The formation energy and volume per atom of 8 crystals that contain lead were calculated with MACE-MPA-0, using MACE, and are given in the table.

| crystal | formation energy (eV/atom) | volume per atom (Å³) |
|---|---|---|
| Cd3PbTe4 (Pm-3m) | −0.3175 | 30.63 |
| Ge3Pb (Cm) | 0.1522 | 27.47 |
| SiPbO4 (P2_1) | −1.8487 | 16.02 |
| Pb3TeSe2 (C2/m) | −0.5181 | 31.97 |
| CdPbSeS (R3m) | −0.5182 | 25.19 |
| PbO (NiAs type) | −1.0224 | 18.14 |
| Sr2HfPbO6 (C2/m) | −2.7098 | 14.54 |
| Zr2SiPbO8 (I-4m2) | −2.6051 | 12.94 |

The formation energy of Ge3Pb, 0.1522 eV/atom, is the highest in the table. That of Sr2HfPbO6, −2.7098 eV/atom, is the lowest. A higher formation energy generally goes with a larger volume per atom here, though not in every case.

Ge3Pb and Pb3TeSe2 go against this: Ge3Pb has the higher formation energy (0.1522 eV/atom against −0.5181 eV/atom) but the smaller volume per atom (27.47 Å³ against 31.97 Å³). For the 4 crystals that contain oxygen, mean formation energy is −2.0465 eV/atom. For all others it is −0.3004 eV/atom.